## Calculated surface energy and work function of films that contain cobalt

Each row of the table is one of 13 films that contain cobalt, with its surface energy and work function as obtained from PBEsol calculations in SIESTA 5.4.2.

```
crystal,crystal structure,film,surface energy (J/m²),work function (eV)
CoCu(001),P2/m,6.1 Å,2.31,5.018
BeCo2Si(110),Heusler,3.8 Å,3.08,4.915
CoNiSi4(11-20),R-3m,7.5 Å,1.85,4.877
CoNiAs2(11-20),P-3m1,5.4 Å,1.58,4.775
CoCu2(001),I4/mmm,11.0 Å,2.21,4.661
CoSi2(311),fluorite,4.8 Å,2.37,4.592
MnCoSn2(110),Heusler,4.4 Å,0.64,4.521
Mn2CoAu(110),P4/mmm,6.3 Å,2.12,4.519
Co6Cu(11-20),R-3m,6.1 Å,3.07,4.293
CoPdSn2(10-10),P-3m1,3.4 Å,1.40,4.239
NbCoSn(110),half-Heusler,4.2 Å,2.22,4.237
CoAg(11-20),WC type,9.3 Å,1.42,4.069
TiCoMo(010),Ima2,8.8 Å,3.07,3.289
```

The largest work function in the table belongs to CoCu(001) (5.018 eV), and the smallest to TiCoMo(010) (3.289 eV). In this table, the work function and the surface energy show no clear relation to each other. Although Co6Cu(11-20) and CoPdSn2(10-10) are close in work function (4.293 eV and 4.239 eV), their surface energy is clearly not the same, at 3.07 J/m² for Co6Cu(11-20) and 1.40 J/m² for CoPdSn2(10-10). Among the crystals, 3 contain silicon. Their mean work function is 4.795 eV, compared with 4.362 eV for the remaining ones.